The table lists distance to the site's neighbours and change in volume per atom for 11 point defects in crystals that contain sulfur, calculated with PBEsol in VASP.

| crystal | crystal structure | defect | mean distance to neighbours (Å) | change in volume (%) |
|---|---|---|---|---|
| Pb2SeS | P4/mmm | 10% As | 2.963 | -0.288 |
| Zn3HgTe2S2 | P3m1 | 12.5% Cl | 2.810 | 3.030 |
| Cd5Se2S3 | R3m | 25% Sb | 2.804 | 1.468 |
| AlInS3 | R3c | Pb-doped, cell of 30 atoms | 2.770 | 1.160 |
| Cd2HgS3 | I-4m2 | Cl-doped, cell of 30 atoms | 2.761 | 1.965 |
| TaAgS3 | Pnma | 12.5% Ca | 2.731 | 2.788 |
| YTlS2 | R-3m | 14.3% Sn | 2.708 | -0.336 |
| ZrHfSi2S2 | P4mm | Ti-doped, cell of 24 atoms | 2.664 | -1.442 |
| MgHgS2 | R3m | 25% N, +1.5% biaxial strain in the (0001) plane | 2.409 | -7.423 |
| MgZn2CdS4 | R3m | Al-doped, cell of 32 atoms | 2.319 | 1.302 |
| K2SnAs2S6 | P-3 | Si-doped, cell of 33 atoms | 2.056 | 3.012 |

No clear link between distance to the site's neighbours and change in volume per atom appears here.